# Films with (110) faces: surface energy and mean nearest-neighbour distance

Using UPET with PET-OMat-S, we calculated the surface energy and mean nearest-neighbour distance of 14 films with (110) faces. The table summarises these values.

```
crystal           crystal structure    film  surface energy (J/m²)  mean nearest-neighbour distance (Å)
Zr2AsN(110)                  P4/mmm   5.0 Å                  -0.07                                2.313
GaCo(110)                 CsCl type  10.2 Å                   1.33                                2.460
TiTaRu2(110)                 P4/mmm   6.6 Å                   2.28                                2.658
TaW(110)                  CsCl type  11.5 Å                   2.79                                2.755
YAlSi(110)                     Cmcm  14.9 Å                   1.31                                2.718
PdPt3Mo2(110)                  Pmm2   6.7 Å                   1.94                                2.678
HfTiSi4(110)                   F222   8.4 Å                   1.94                                2.540
Fe(110)                         bcc  11.9 Å                   2.58                                2.455
Al2RhOs(110)                Heusler   8.4 Å                   2.18                                2.571
Al2AgPd(110)                Heusler   8.9 Å                   0.72                                2.656
Al5Ni2IrRu2(110)               P4mm   6.3 Å                   1.87                                2.518
Sc2BC2(110)                  I4/mmm   4.7 Å                   1.16                                1.775
CaTe(110)                 rock salt   4.5 Å                   0.47                                3.016
Ta2CN(110)                   Cmc2_1   4.1 Å                   2.46                                2.104
```

The surface energy ranges from -0.07 J/m² for Zr2AsN(110) up to 2.79 J/m² for TaW(110). The surface energy does not follow the mean nearest-neighbour distance in any clear way across this table. The mean surface energy is 2.51 J/m² among the 3 crystals that contain tantalum and 1.40 J/m² among the rest.